Calculated defect formation energy and gap between filled and empty levels for point defects in crystals that contain indium

This brief covers 11 point defects in crystals that contain indium. The defect formation energy and gap between filled and empty levels in the table come from my r2SCAN calculations in GPAW.

```
crystal      crystal structure                                               defect  defect formation energy (eV)  gap between filled and empty levels (eV)
AlIn2SbP2                 Imm2                  In-on-Al antisite, cell of 30 atoms                         0.362                                      0.72
AlIn3N4                     Pm                    Ar interstitial, cell of 33 atoms                         6.085                                      0.62
Al2In3As2P3                 Cm     P-on-In antisite (site 2 of 3), cell of 30 atoms                         2.811                                      0.59
Al5InN6                     Cm           Al vacancy (site 1 of 5), cell of 35 atoms                         9.244                                      0.35
InAs                  wurtzite                    Ar interstitial, cell of 37 atoms                         2.429                                      0.13
ZnAlInSe4                  I-4                         Al vacancy, cell of 34 atoms                         5.464                                      0.02
Y3ScIn2N6                 Pmmm   N vacancy (next to 4 In and 2 Y), cell of 23 atoms                         1.624                                      0.00
In4AsP3                  P-43m                  In-on-As antisite, cell of 32 atoms                         2.890                                      0.00
InB4Sb4P                   I-4                    In interstitial, cell of 31 atoms                         4.590                                      0.00
Al4InAs2P3                 R3m  P vacancy (next to 3 Al and 1 In), cell of 29 atoms                         4.193                                      0.00
Al2InP3                   Pmm2            P vacancy (site 4 of 4), cell of 23 atoms                         4.848                                      0.00
```

In this table, the gap between filled and empty levels and the defect formation energy show no clear relation. The crystals that contain aluminium, 7 in number, average 0.33 eV in gap between filled and empty levels, while the rest average 0.03 eV.

I treat the defects as neutral, with energies for exchange of atoms with the pure elements.